The surface energy and mean nearest-neighbour distance tabulated here were calculated for 12 films with (001) faces that contain palladium. The calculations used PBE and were run in Quantum ESPRESSO.

```
crystal      crystal structure    film  surface energy (J/m²)  mean nearest-neighbour distance (Å)
CoPd(001)                Fd-3m   5.6 Å                   1.74                                2.475
Pd2Pt(001)              I4/mmm  11.9 Å                   1.57                                2.777
PdSe2(001)                Pa-3  12.5 Å                   0.21                                2.478
Ni3Pd2(001)               Immm  20.3 Å                   1.56                                2.500
PdBi2(001)                C2/m  22.4 Å                   0.40                                2.857
Pd(001)                    fcc   9.8 Å                   1.57                                2.774
PdSi(001)               P4/nmm   5.0 Å                   0.98                                2.462
Au2Pd(001)                Cmcm   4.1 Å                   1.20                                2.813
NiPdGe(001)             P4/nmm   6.3 Å                   1.03                                2.501
NbPdSi(001)               Pnma  11.2 Å                   2.19                                2.527
HfPdSi(001)               Pnma  11.4 Å                   2.32                                2.582
PdGe(001)                 Pnma   6.3 Å                   1.16                                2.512
```

No clear relationship between the mean nearest-neighbour distance and the surface energy emerges from this table. In terms of mean nearest-neighbour distance, PdBi2(001) (2.857 Å) and PdSi(001) (2.462 Å) mark the two ends of the range. CoPd(001) and PdSe2(001) have almost the same mean nearest-neighbour distance (2.475 Å and 2.478 Å) but a clearly different surface energy (1.74 J/m² and 0.21 J/m²).